# Calculated density, band gap, elastic constant C12 and volume per atom of crystals that contain gallium

The density, band gap, elastic constant C12 and volume per atom of 11 crystals that contain gallium were calculated with AM05, using SIESTA 5.4.2, and are collected in the table.

| crystal | density (g/cm³) | band gap (eV) | C12 (GPa) | volume per atom (Å³) |
|---|---|---|---|---|
| AlGaInAs3 (P3m1) | 4.841 | 0.3 | 38.2 | 24.941 |
| Ga2CdO4 (I-4) | 5.178 | 1.8 | 74.6 | 14.470 |
| LiGa (Fd-3m) | 4.299 | 0.0 | 38.2 | 14.806 |
| GaP (zinc blende) | 4.082 | 1.6 | 57.3 | 20.483 |
| ScGaN2 (R-3m) | 5.712 | 1.4 | 127.0 | 10.371 |
| Mg2GaAgTe4 (I-42m) | 4.750 | 1.2 | 34.6 | 32.187 |
| GaCuBTe4 (I-4) | 5.986 | 0.0 | 41.4 | 25.935 |
| Sc2GaInO6 (R-3) | 5.002 | 3.2 | 124.3 | 12.299 |
| Rb2GaInSe4 (I-42m) | 4.627 | 2.0 | 10.2 | 30.120 |
| GaB3P4 (P-43m) | 3.420 | 0.3 | 78.2 | 13.721 |
| LiGa2Pd (Heusler) | 7.395 | 0.0 | 85.3 | 14.193 |

The extremes of elastic constant C12 are ScGaN2 with 127.0 GPa and Rb2GaInSe4 with 10.2 GPa. There is a general tendency for the volume per atom to decrease as the elastic constant C12 increases. Compare GaCuBTe4 with LiGa: the elastic constant C12 is 41.4 GPa and 38.2 GPa respectively, so GaCuBTe4 has the higher elastic constant C12, yet its volume per atom is larger (25.935 Å³ against 14.806 Å³).